## Calculated elastic constant C12 and volume per atom, crystals of two elements

The following table holds elastic constant C12 and volume per atom of 20 crystals of two elements, as computed with PBEsol in VASP.

```
crystal,C12 (GPa),volume per atom (Å³)
Ir7Sb (Fm-3m),244.92,14.71
Sb4C3 (R-3m),52.06,18.31
SrGe2 (CdI2 type),36.19,24.72
FeSn (CsCl type),112.73,14.67
CuS (zinc blende),91.60,16.87
PtP2 (Pa-3),79.83,15.39
B6Sb (R-3m),117.40,10.24
PdSb (NiAs type),114.94,20.16
V2Pd (P4/nmm),163.79,13.51
RuS2 (Pa-3),71.72,14.47
PtSe (rock salt),83.35,17.68
WN (wurtzite),257.07,11.59
PdSi (zinc blende),111.57,19.50
NbRe2 (CdI2 type),235.15,15.43
PtTe (P4_2/mmc),35.89,26.12
ZrNi3 (Cu3Au type),148.00,12.63
AlFe3 (Cu3Au type),173.58,11.65
CuO (wurtzite),129.12,11.01
SrSi2 (CdI2 type),49.07,22.78
Hf2Cu (I4/mmm),76.85,18.01
```

PtTe has the largest volume per atom in the table, at 26.12 Å³, and B6Sb the smallest, at 10.24 Å³. The table shows the volume per atom mostly running against the elastic constant C12: higher elastic constant C12, smaller volume per atom. PdSb and RuS2 do not fit the tendency. With the higher elastic constant C12 (114.94 GPa against 71.72 GPa), PdSb still has the larger volume per atom (20.16 Å³ against 14.47 Å³).